Band gap, ionisation energy and electron affinity calculated for films that contain nitrogen

The table below lists the band gap, ionisation energy and electron affinity of 12 films that contain nitrogen. All values were calculated with PBEsol in GPAW.

| crystal | crystal structure | film | band gap (eV) | ionisation energy (eV) | electron affinity (eV) |
|---|---|---|---|---|---|
| Mg2SiSnN4(100) | I-4 | 11.8 Å | 0.19 | 5.3 | 5.08 |
| ZnGeN2(11-20) | R3m | 9.6 Å | 0.29 | 5.4 | 5.10 |
| TaNO(010) | P2_1/c | 10.1 Å | 0.65 | 3.2 | 2.54 |
| YSc2InN4(100) | I4/mmm | 9.3 Å | 0.93 | 3.7 | 2.81 |
| InAlN2(100) | Pna2_1 | 8.6 Å | 1.06 | 5.4 | 4.34 |
| MgCd3Ge4N8(010) | – | 14 Å, Mg at the surface | 1.10 | 5.6 | 4.50 |
| TiMoN2O2(001) | C2/m | 18.9 Å | 1.31 | 6.4 | 5.13 |
| Si3N4(0001) | – | 7 Å, N at the surface | 1.94 | 5.8 | 3.87 |
| ZnSiN2(100) | Pna2_1 | 13.1 Å | 2.12 | 5.6 | 3.50 |
| MgSiN2(110) | – | 10 Å, Mg at the surface | 2.66 | 5.4 | 2.71 |
| AlN(10-10) | wurtzite | 16.2 Å | 2.76 | 5.7 | 2.97 |
| BN(10-10) | – | 9 Å, B at the surface | 3.70 | 6.4 | 2.71 |

For BN(10-10), the band gap is largest in the table, at 3.70 eV. For Mg2SiSnN4(100), it is smallest, at 0.19 eV. It can be seen that ionisation energy and band gap mostly rise together: the crystals with a higher ionisation energy usually have a larger band gap.

Not all crystals follow the trend, as TiMoN2O2(001) and MgSiN2(110) show. The ionisation energy is higher for TiMoN2O2(001) (6.4 eV versus 5.4 eV), but the band gap of TiMoN2O2(001), 1.31 eV, is smaller than that of MgSiN2(110), 2.66 eV. The ionisation energy of MgCd3Ge4N8(010) (5.6 eV) is close to that of AlN(10-10) (5.7 eV). Their band gap, however, differs clearly, with 1.10 eV for MgCd3Ge4N8(010) against 2.76 eV for AlN(10-10).